The table below lists the elastic constant C12 and elastic constant C44 of 16 crystals that contain hafnium, all calculated with PBE+D3(BJ) in VASP.

```
crystal            C12 (GPa)  C44 (GPa)
HfTeS (R3m)             45.4        6.9
HfS2 (P6_3mc)           28.3        7.9
ZrHfSn2S8 (P3m1)        30.2        8.5
HfSe2 (P6_3mc)          24.7        8.5
HfTeS (P6_3mc)          44.0        9.2
HfSnSe4 (P-3m1)         26.1       10.3
HfSn3Se6S2 (P3m1)       28.3       10.6
Hf2SeS3 (P3m1)          26.6       12.6
Zr2HfSeS5 (P3m1)        26.6       12.8
ZrHfSe2S2 (P3m1)        25.6       13.2
Hf2Se3S (P3m1)          24.9       13.5
ZrHf3Se8 (P-3m1)        23.8       14.6
HfTiS4 (P-3m1)          28.2       15.5
HfO2 (P6_3mc)           94.4       18.6
HfTiTe4 (P-3m1)         17.1       25.1
HfSiO (P4/nmm)         116.7      102.8
```

Across the table, elastic constants C44 run from 6.9 GPa for HfTeS (R3m) to 102.8 GPa for HfSiO. Set against each other, the elastic constants C12 and elastic constants C44 of these crystals scatter without a clear pattern. No simple trend in elastic constant C44 appears down the group: HfO2 18.6 GPa, HfS2 7.9 GPa, HfSe2 8.5 GPa.